The table below lists the distance to the site's neighbours and change in volume per atom of 11 point defects in crystals that contain aluminium, all calculated with MACE-MPA-0 in MACE.

```
crystal      crystal structure                      defect  mean distance to neighbours (Å)  change in volume (%)
Al                         fcc                    1.85% Cd                             2.91                  0.76
Al3Pt2                   P-3m1  Sn-doped, cell of 45 atoms                             2.90                  0.99
TiAl                    P4/mmm                    12.5% Zr                             2.90                  2.48
Al7Cu2Ru5               P4/mmm                    14.3% Ge                             2.77                  0.33
Al4W                      I4/m  Mo-doped, cell of 25 atoms                             2.74                  0.32
AlMo3                    Pm-3n                      25% Mn                             2.73                 −0.83
MgAl2Cu                   Cmcm                    12.5% Au                             2.69                  1.36
Al8Sb3As2P3               P3m1  Sn-doped, cell of 48 atoms                             2.66                  1.27
AlIn4As3P2                 R3m  Hg-doped, cell of 30 atoms                             2.64                 −0.02
AlGa3In4N8                  Pm  Cd-doped, cell of 32 atoms                             2.24                  2.78
AlGaO3                     R-3  Si-doped, cell of 40 atoms                             1.86                 −1.23
```

The values of change in volume per atom span the interval between Si-doped AlGaO3, at −1.23 %, and Cd-doped AlGa3In4N8, at 2.78 %. Sorting the crystals by change in volume per atom reveals no consistent pattern in their distance to the site's neighbours.